# Work function and maximum atomic spin moment of films that contain barium: calculated values

For 8 films that contain barium, the work function and maximum atomic spin moment were calculated with VASP at the PBE level. The results are given in the table.

\begin{tabular}{lrrrr}
\hline
crystal & crystal structure & film & work function (eV) & max. spin moment of an atom (μB) \\
\hline
Ba2RuO4(001) & I4/mmm & 6.8 Å & 1.91 & 1.3 \\
BaSrMnO4(001) & – & 12 Å, Ba at the surface & 2.44 & 2.6 \\
BaCoCuAs2(100) & I-4m2 & 8.3 Å & 3.68 & 1.1 \\
BaMn2As2(101) & I4/mmm & 7.5 Å & 3.78 & 3.1 \\
BaMn2P2(101) & I4/mmm & 7.3 Å & 3.83 & 2.9 \\
BaCr2As2(101) & I4/mmm & 7.8 Å & 3.95 & 3.3 \\
BaCo2As2(101) & I4/mmm & 11.4 Å & 3.96 & 0.0 \\
BaMnO3(11-20) & P6\_3/mmc & 11.5 Å & 4.41 & 2.7 \\
\hline
\end{tabular}

The work function ranges from 1.91 eV for Ba2RuO4(001) to 4.41 eV for BaMnO3(11-20). From the values obtained, no clear connection between the work function and the maximum atomic spin moment is found.